Films with (010) faces and their calculated band gap and electron affinity

Using PBE in GPAW 26.7.0, we obtain the band gap and electron affinity of 12 films with (010) faces. The table below lists the results.

| crystal | crystal structure | film | band gap (eV) | electron affinity (eV) |
|---|---|---|---|---|
| Al3AsP2(010) | Imm2 | 17.8 Å | 1.004 | 4.47 |
| Sc2GeTe3Se(010) | Imm2 | 5.9 Å | 0.534 | 4.20 |
| Ge5Te4S(010) | Cm | 6.2 Å | 0.699 | 4.27 |
| TaNbSe3(010) | P2_1/m | 5.2 Å | 0.392 | 4.28 |
| Si3Ge(010) | Imm2 | 6.4 Å, H-capped | 0.907 | 3.78 |
| LaYO3(010) | P2_1/m | 7.6 Å | 2.889 | 1.39 |
| Ba6SiGeI4(010) | Fdd2 | 7.1 Å | 0.482 | 2.11 |
| GaInS3(010) | Cm | 7.6 Å | 1.665 | 4.59 |
| Sb4Te3Se3(010) | C2/m | 8.3 Å | 0.960 | 3.99 |
| Pb5TeS4(010) | C2/m | 6.5 Å | 0.200 | 4.26 |
| Sc3In2N5(010) | Immm | 4.6 Å | 1.416 | 2.56 |
| ZnCdO2(010) | Cm | 8.6 Å | 0.748 | 4.97 |

Across the table, the band gap gives no clear indication of the electron affinity.